## Entropy at 298 K and minimum direct gap for a set of crystals that contain aluminium

Calculations with PBEsol in VASP 6.6.1 gave the entropy at 298 K and minimum direct gap of 7 crystals that contain aluminium, which are collected in this table. Unlike the other columns, the mean atomic mass followed directly from the chemical formula.

| crystal | structure | entropy at 298 K (J/(K·mol of atoms)) | mean atomic mass (u) | minimum direct gap (eV) |
|---|---|---|---|---|
| AlH3 | R-3c | 7.72 | 8 | 2.54 |
| Al3Sb2P | I-4m2 | 29.57 | 59 | 0.77 |
| Al3InAs4 | Pm | 30.38 | 62 | 1.14 |
| AlIn4P5 | I-4m2 | 30.82 | 64 | 0.96 |
| ZnAlGaSe4 | I-4 | 34.67 | 68 | 1.88 |
| GaAlSb2 | I-42d | 36.23 | 85 | 0.73 |
| AlIn2Sb2P | I-4m2 | 36.87 | 89 | 0.20 |

The calculated entropy at 298 K was highest for AlIn2Sb2P (36.87 J/(K·mol of atoms)) and lowest for AlH3 (7.72 J/(K·mol of atoms)). The mean atomic masses and the entropies at 298 K put the crystals in the same order, with no exception.